What follows is a table of 18 crystals that contain gallium, each given with its mean nearest-neighbour distance and band gap. None of these figures was measured: they come from calculations with r2SCAN, carried out in the unnamed plane-wave code.

| crystal | mean nearest-neighbour distance (Å) | band gap (eV) |
|---|---|---|
| Mn5Al4Ga (P4/mmm) | 2.618 | 0.0 |
| Y2GaP3 (P-6m2) | 2.754 | 0.0 |
| SrGa2Ir3 (P6/mmm) | 2.652 | 0.0 |
| Ga6Sb3As2P (P31m) | 2.473 | 0.0 |
| CrGaCo2 (Heusler) | 2.457 | 0.0 |
| MgGa3 (Cu3Au type) | 2.927 | 0.0 |
| ZrHfGa2P4F2 (Imm2) | 2.334 | 0.2 |
| AlGa2SbAs2 (P3m1) | 2.487 | 0.3 |
| TaGaCu4O8 (I-4m2) | 1.878 | 0.8 |
| La3Lu3Ga2O10 (Fmm2) | 2.135 | 1.0 |
| AlGa2BP4 (Pm) | 2.178 | 1.0 |
| Sc4Ga3InN8 (P2/m) | 2.118 | 1.2 |
| Ga3InB2P6 (C2) | 2.132 | 1.3 |
| Al5GaSb2As4 (Cm) | 2.490 | 1.4 |
| GaAlAs2 (Cm) | 2.455 | 1.7 |
| GaN (NiAs type) | 2.126 | 1.9 |
| AlGaP2S8 (C2) | 2.084 | 2.3 |
| AlGa2N3 (P6_3mc) | 1.917 | 3.0 |

Crystals with a larger mean nearest-neighbour distance tend, on the whole, to have a smaller band gap. One departure from the rule concerns GaAlAs2 and TaGaCu4O8. Although GaAlAs2 has the larger mean nearest-neighbour distance (2.455 Å, compared with 1.878 Å), its band gap of 1.7 eV is larger than the 0.8 eV of TaGaCu4O8. A mean band gap of 2.0 eV is found for the 3 entries that contain nitrogen, compared with 0.7 eV for the rest. Although their mean nearest-neighbour distances are almost equal (2.457 Å for CrGaCo2, 2.455 Å for GaAlAs2), the two differ markedly in band gap, at 0.0 eV and 1.7 eV.